# Change in volume per atom, distance to the site's neighbours and substitution energy of silicon-doped crystals that contain arsenic

Here are change in volume per atom, distance to the site's neighbours and substitution energy of 11 silicon-doped crystals that contain arsenic. Every number comes from a PET-OMat-S calculation in UPET 0.3.1.

<table>
<tr><th>crystal</th><th>crystal structure</th><th>defect</th><th>change in volume (%)</th><th>mean distance to neighbours (Å)</th><th>substitution energy (eV)</th></tr>
<tr><td>GaIn2As2P</td><td>P3m1</td><td>Si-doped, cell of 24 atoms</td><td>−2.22</td><td>2.40</td><td>0.412</td></tr>
<tr><td>GaAl3As4</td><td>P2/m</td><td>Si-doped, cell of 32 atoms</td><td>−0.28</td><td>2.60</td><td>0.690</td></tr>
<tr><td>AlGa3As2N2</td><td>P3m1</td><td>Si-doped, cell of 32 atoms</td><td>−0.87</td><td>2.38</td><td>0.898</td></tr>
<tr><td>Al2GaAs3</td><td>P3m1</td><td>Si-doped, cell of 48 atoms</td><td>−0.11</td><td>2.44</td><td>1.007</td></tr>
<tr><td>Ga5As4P</td><td>Cm</td><td>Si-doped, cell of 50 atoms</td><td>−0.21</td><td>2.39</td><td>1.016</td></tr>
<tr><td>Ga5InAs5P</td><td>P3m1</td><td>Si-doped, cell of 36 atoms</td><td>−0.39</td><td>2.41</td><td>1.069</td></tr>
<tr><td>AlGa2SbAs2</td><td>P3m1</td><td>Si-doped, cell of 24 atoms</td><td>−0.42</td><td>2.44</td><td>1.285</td></tr>
<tr><td>AlGa2As3</td><td>Cm</td><td>Si-doped, cell of 24 atoms</td><td>−0.05</td><td>2.44</td><td>1.304</td></tr>
<tr><td>Al3Ga2InAs6</td><td>Cm</td><td>Si-doped, cell of 24 atoms</td><td>−0.27</td><td>2.46</td><td>1.349</td></tr>
<tr><td>AlGaAsN</td><td>Pmm2</td><td>Si-doped, cell of 32 atoms</td><td>4.42</td><td>2.45</td><td>1.378</td></tr>
<tr><td>Al7Sb3As2P2</td><td>R3m</td><td>Si-doped, cell of 42 atoms</td><td>0.20</td><td>2.45</td><td>1.633</td></tr>
</table>

The highest substitution energy in the table belongs to Si-doped Al7Sb3As2P2 (1.633 eV), the lowest to Si-doped GaIn2As2P (0.412 eV). Change in volume per atom tends to follow substitution energy: the entries with a higher substitution energy mostly show a larger change in volume per atom. The tendency breaks for Si-doped AlGa2SbAs2 and Si-doped Al2GaAs3. Although the substitution energy of Si-doped AlGa2SbAs2 (1.285 eV) is higher than that of Si-doped Al2GaAs3 (1.007 eV), the change in volume per atom of Si-doped AlGa2SbAs2 (−0.42 %) is smaller than that of Si-doped Al2GaAs3 (−0.11 %). Mean substitution energy: 1.193 eV for the 8 crystals that contain aluminium, 0.832 eV for the remaining ones. For the defects: neutral charge state, with the pure elements as the reservoir for exchanged atoms.